### Values of elastic constant C12, refractive index and Debye temperature for a set of crystals of space group P4/mmm

All values in the table come from PBEsol calculations in VASP, and they cover the elastic constant C12, refractive index and Debye temperature of 9 crystals of space group P4/mmm.

```
crystal     C12 (GPa)  long-wavelength refractive index  elastic Debye temperature (K)
BaSrF4           46.5                              1.53                          319.3
K2PdCl4           5.5                              1.68                          188.9
K2PtBr4           5.1                              1.77                          131.5
Cs2IBr           12.4                              1.83                          128.6
RbHf2GaO6       104.7                              2.05                          466.3
CaLi4Se2I2       19.4                              2.05                          204.7
Ca2TiSiO6       117.5                              2.26                          864.0
BaHf2PbO6        93.7                              2.36                          444.1
BaHf2SnO6        96.2                              2.41                          459.5
```

There is a tendency for a higher Debye temperature to come with a higher elastic constant C12. K2PdCl4 doesn't follow this. Its Debye temperature is higher than that of Cs2IBr (188.9 K against 128.6 K), yet its elastic constant C12, 5.5 GPa, is lower than the 12.4 GPa of Cs2IBr. The 4 crystals that contain oxygen have a mean Debye temperature of 558.5 K, and the others one of 194.6 K. Of all the crystals here, Ca2TiSiO6 has the highest Debye temperature (864.0 K) and Cs2IBr the lowest (128.6 K). Calculations of this kind don't show whether all of these crystals can actually be made, and some of them exist only on paper.